## Computed band gaps across crystals of two elements

We report the band gaps of 12 crystals of two elements. The values were obtained from optB88-vdW calculations in VASP. The crystal structures had been relaxed beforehand with a different method, PBE+D3(BJ). Unlike the other columns, the mean atomic mass was not calculated but taken from the formula.

```
crystal            mean atomic mass (u)  band gap (eV)
SnS2 (Fd-3m)                         61           1.01
SnS2 (CdI2 type)                     61           1.14
As2Te3 (C2/m)                       107           0.18
InSe (R3m)                           97           0.21
WSe2 (P6_3/mmc)                     114           0.85
BaCl2 (Pnma)                         69           5.03
As2S3 (C2/m)                         49           0.89
BaCl2 (CdI2 type)                    69           4.79
HfTe5 (Cmcm)                        136           0.00
Se3O4 (Pmmm)                         43           0.00
AuBr (I4_1/amd)                     138           1.75
IrS2 (Pa-3)                          85           0.00
```

The mean atomic mass does not follow the band gap in any clear way here.